In the table below, 8 point defects in crystals that contain iron are listed together with their maximum atomic spin moment and density of states near the Fermi level, which were calculated with LDA using VASP. The structures used here were obtained beforehand by relaxation with r2SCAN.

| crystal | crystal structure | defect | max. spin moment of an atom (μB) | DOS within 0.4 eV of the Fermi level (states/eV per atom) |
|---|---|---|---|---|
| FeBO3 | R-3c | 25% Si | 3.87 | 0.625 |
| FeNi3 | Cu3Au type | Hf-doped, cell of 32 atoms | 2.81 | 0.988 |
| AlFeCo2 | Heusler | Mn-doped, cell of 32 atoms | 2.65 | 0.738 |
| AlFe3 | Fm-3m | Ge-doped, cell of 32 atoms | 2.35 | 1.120 |
| Fe | bcc | Pd-doped, cell of 32 atoms | 2.33 | 1.078 |
| GaFe3 | Cu3Au type | Sn-doped, cell of 32 atoms | 2.29 | 0.803 |
| Fe3Ge | Cu3Au type | Sb-doped, cell of 32 atoms | 2.10 | 1.198 |
| AlFe | CsCl type | Ru-doped, cell of 32 atoms | 0.82 | 1.252 |

For most entries, a higher density of states near the Fermi level is accompanied by a smaller maximum atomic spin moment. This does not hold for Ge-doped AlFe3 and Sn-doped GaFe3. The density of states near the Fermi level of Ge-doped AlFe3 is higher (1.120 states/eV per atom against 0.803 states/eV per atom), but its maximum atomic spin moment is larger (2.35 μB against 2.29 μB).